## Worked example with crystals of the NiAs type: Fermi velocities

In this example, SIESTA and LDA were used to calculate the Fermi velocities for 11 crystals of the NiAs type, and the results are collected in the table below. One detail to keep in mind is that the crystal structures were relaxed with PBEsol before these calculations were made. The column with the mean atomic mass is worked out from the formula and is not an output of the calculations.

| crystal | mean atomic mass (u) | mean Fermi velocity (×10⁵ m/s) |
|---|---|---|
| NbAg | 100.4 | 2.40 |
| FeAs | 65.4 | 3.13 |
| FeSe | 67.4 | 2.60 |
| CrN | 33.0 | 3.65 |
| CrAs | 63.5 | 3.60 |
| MnAs | 64.9 | 3.18 |
| NbRu | 97.0 | 5.07 |
| MoAs | 85.4 | 5.17 |
| NiS | 45.4 | 3.62 |
| NiTe | 93.1 | 4.88 |
| HfN | 96.2 | 4.99 |

A quick scan shows that the Fermi velocity ranges from 2.40 ×10⁵ m/s for NbAg up to 5.17 ×10⁵ m/s for MoAs. Within this table, knowing the Fermi velocity of a crystal does not help to predict its mean atomic mass in any clear way. Two crystals, CrN and CrAs, have nearly equal Fermi velocity (3.65 ×10⁵ m/s, 3.60 ×10⁵ m/s). Their mean atomic mass, on the other hand, is clearly different: 33.0 u compared with 63.5 u.